**Table of minimum direct gaps for crystals that contain gallium**

Calculations with HSE06+D3(BJ)-ATM in the unnamed code give the minimum direct gaps of 11 crystals that contain gallium. The table collects the results. A prior relaxation with PBE provided the crystal structures. The mean atomic mass depends only on the formula. It is therefore not an outcome of the calculations.

```
crystal,minimum direct gap (eV),mean atomic mass (u)
Sc4GaN5 (I4/mmm),1.209,31.96
ScAlGa2N4 (Pm),3.796,33.43
Sc3Ga2N5 (I4/mmm),1.312,34.43
AlGa6N7 (C2/m),2.257,38.81
GaCuO2 (P6_3/mmc),3.489,41.32
Y2ScGaN4 (R-3m),2.500,43.56
Ga2PN (P-4m2),0.315,46.11
AlGa4In3N8 (Pm),1.702,47.65
AlGaIn5N7 (R3m),0.895,54.92
AlGa4In3P8 (Pm),1.871,56.13
AgGaS2 (I-42d),2.063,60.43
```

In this table, the mean atomic mass and the minimum direct gap show no clear relation. Among these crystals, the minimum direct gap of ScAlGa2N4 is largest, namely 3.796 eV. That of Ga2PN is smallest, namely 0.315 eV.